Gap between filled and empty levels and outward shift of the neighbours of point defects in crystals that contain indium

For 6 point defects in crystals that contain indium, gap between filled and empty levels and outward shift of the neighbours were calculated with PBE, using Quantum ESPRESSO. The table gives the results.

```
crystal,crystal structure,defect,gap between filled and empty levels (eV),mean outward shift of neighbours (Å)
InHF2,P4/mmm,"H vacancy, cell of 31 atoms",0.0,0.205
GaInCu2O4,P-3m1,"In vacancy, cell of 31 atoms",0.0,0.129
In5SbP4,R3m,"Sb-on-In antisite (site 5 of 5), cell of 30 atoms",0.0,0.126
In4As3P,P-43m,"As-on-In antisite, cell of 32 atoms",0.3,-0.027
YSc2InN4,I-4m2,"Sc-on-In antisite, cell of 32 atoms",0.7,-0.071
InAlN2,Pmn2_1,"Al-on-In antisite, cell of 32 atoms",1.2,-0.207
```

Mostly, the outward shift of the neighbours is smaller in crystals whose gap between filled and empty levels is larger.